### Computed transverse speed of sound, mean nearest-neighbour distance and longitudinal speed of sound for a set of crystals of 5 elements

The table lists the transverse speed of sound, mean nearest-neighbour distance and longitudinal speed of sound of 13 crystals of 5 elements. We calculate all values with PET-OMat-S in UPET.

```
crystal                transverse speed of sound (km/s)  mean nearest-neighbour distance (Å)  longitudinal speed of sound (km/s)
RbKLiInCl6 (F-43m)                                1.954                                 2.77                                3.58
Mg2Cd2TeSeS2 (Amm2)                               1.961                                 2.57                                4.03
MnFeCo2Ni2Pt2 (Pmmm)                              2.753                                 2.57                                4.77
MgMn6Al2GaAs3 (P-6m2)                             3.354                                 2.56                                5.74
Ti2V2Si4As3P (I4mm)                               4.281                                 2.55                                7.15
AlGaInTe2S2 (Pm)                                  1.420                                 2.54                                2.79
MgZnCd2Te2S2 (P1)                                 1.964                                 2.52                                3.87
ZnCuAgSnSe4 (P1)                                  1.856                                 2.50                                3.72
Zn6Cd2TeSeS6 (Pm)                                 2.330                                 2.41                                4.45
InTlCu2Se2S2 (C2)                                 1.888                                 2.41                                3.75
Si4Ge4SnPbC2 (Cm)                                 2.724                                 2.24                                4.95
Hf2TiNb2C2N3 (Imm2)                               3.874                                 2.21                                6.82
BaCaWMoO8 (I-4)                                   2.140                                 1.94                                4.23
```

The entries do not reveal a consistent dependence of the mean nearest-neighbour distance on the longitudinal speed of sound. The table spans mean nearest-neighbour distance values between 1.94 Å, for BaCaWMoO8, and 2.77 Å, for RbKLiInCl6.